# Density, mean nearest-neighbour distance and formation energy of crystals of two elements

The data cover 10 crystals of two elements. For each one the table gives the density, mean nearest-neighbour distance and formation energy. We calculated them with revPBE+D3(BJ), using CP2K 2026.2.

```
crystal,structure,density (g/cm³),mean nearest-neighbour distance (Å),formation energy (eV/atom)
MgF2,Imma,1.76,1.954,-3.208
MgF2,Pa-3,3.25,2.055,-3.391
SnS2,CdI2 type,4.71,2.587,-0.571
In2Se3,P3m1,5.29,2.590,-0.194
In2Se3,Imm2,5.47,2.579,-0.486
GaTe,P6_3/mmc,5.52,2.550,-0.321
CdSe,wurtzite,5.60,2.641,-0.542
CdS,rock salt,6.09,2.700,-0.736
TeSe,C2,6.32,2.703,-0.010
ZnAg,P4/mmm,9.66,2.686,-0.062
```

Among these crystals, the mean nearest-neighbour distance of TeSe is largest, at 2.703 Å. The mean nearest-neighbour distance of MgF2 (Imma) is smallest, at 1.954 Å. In most cases, the mean nearest-neighbour distance is larger where the density is higher. This is a tendency, not a rule. The trend does not hold for GaTe and SnS2. Density: 5.52 g/cm³ for GaTe, 4.71 g/cm³ for SnS2. Mean nearest-neighbour distance: 2.550 Å for GaTe, 2.587 Å for SnS2. So GaTe has the higher density, but its mean nearest-neighbour distance is smaller.